# Computed maximum shift of a host atom and maximum gap near the Fermi level across silicon vacancies in crystals that contain carbon

Below are 9 silicon vacancies in crystals that contain carbon with their maximum shift of a host atom and maximum gap near the Fermi level. All values were calculated in tblite at the GFN1-xTB level.

```
crystal,crystal structure,defect,max. shift of a host atom (Å),max. gap near the Fermi level (eV)
TiSi4C5,R3m,"Si vacancy (site 1 of 4), cell of 39 atoms",0.415,0.35
SiC,P3m1,"Si vacancy (site 1 of 3), cell of 23 atoms",0.323,0.41
Si5SnC6,Cm,"Si vacancy (site 1 of 5), cell of 35 atoms",0.653,0.62
Si5PbC6,Cm,"Si vacancy (site 4 of 5), cell of 23 atoms",1.031,0.73
Si4SnC5,R3m,"Si vacancy (site 4 of 4), cell of 39 atoms",0.332,1.17
Si4PbC5,R3m,"Si vacancy (site 2 of 4), cell of 29 atoms",2.285,1.23
Si4GeC5,R3m,"Si vacancy (site 3 of 4), cell of 39 atoms",0.335,1.78
Si7SnC8,Cm,"Si vacancy (site 3 of 7), cell of 31 atoms",0.713,1.85
Si3SnC4,P-43m,"Si vacancy, cell of 31 atoms",0.213,2.06
```

Sorting by maximum gap near the Fermi level does not put the maximum shift of a host atom in any recognisable order. Of all entries, the Si vacancy in Si3SnC4 shows the largest maximum gap near the Fermi level (2.06 eV) and the Si vacancy in TiSi4C5 the smallest (0.35 eV).